**Calculated density of states near the Fermi level and Fermi velocity of crystals of two elements**

We calculate the density of states near the Fermi level and Fermi velocity of 9 crystals of two elements. We use PBEsol+SOC and run the calculations in FLEUR MaX-R8.1. The table below shows the results. All structures are first relaxed with PBEsol. Only then do we compute the values. The formula fixes the mean atomic mass. The calculations do not produce it.

| crystal | structure | mean atomic mass (u) | DOS within 0.2 eV of the Fermi level (states/eV per atom) | mean Fermi velocity (×10⁵ m/s) |
|---|---|---|---|---|
| NbC | WC type | 52.46 | 0.81 | 3.69 |
| ScGa3 | Cu3Au type | 63.53 | 0.41 | 6.81 |
| NbAs | WC type | 83.91 | 0.20 | 3.20 |
| InSn | C2/m | 116.76 | 0.47 | 12.82 |
| TaMo2 | I4/mmm | 124.28 | 0.43 | 7.76 |
| NbIr | Pmma | 142.56 | 0.95 | 4.04 |
| PtSn2 | fluorite | 144.17 | 0.34 | 8.30 |
| PtSn | NiAs type | 156.90 | 0.38 | 9.52 |
| PtBi | NiAs type | 202.03 | 0.48 | 8.11 |

In this table the density of states near the Fermi level and the Fermi velocity show no clear relation. The density of states near the Fermi level ranges from 0.20 states/eV per atom for NbAs to 0.95 states/eV per atom for NbIr. The mean density of states near the Fermi level is 0.65 states/eV per atom for the 3 crystals that contain niobium and 0.42 states/eV per atom for all others.